# Results for crystals that contain lanthanum: band gaps

Listed are 6 crystals that contain lanthanum with their band gaps, as calculated by HLE17 in VASP. Relaxation of the structures had been carried out beforehand with HSE06. The mean atomic mass follows directly from the formula of each crystal and is not a calculated result.

| crystal | mean atomic mass (u) | band gap (eV) |
|---|---|---|
| LaAlO3 (cubic perovskite) | 42.78 | 2.59 |
| LaNbO4 (C2/c) | 49.30 | 3.10 |
| LaYO3 (cubic perovskite) | 55.16 | 0.87 |
| LaTaO4 (Cmc2_1) | 63.98 | 2.86 |
| Ba2LaTaO6 (C2/m) | 69.05 | 3.48 |
| LaAuO2 (Pnnm) | 91.97 | 2.09 |

The largest band gap in the table is found for Ba2LaTaO6 (3.48 eV), the smallest for LaYO3 (0.87 eV). A clear connection between the mean atomic mass and the band gap is not apparent in these data.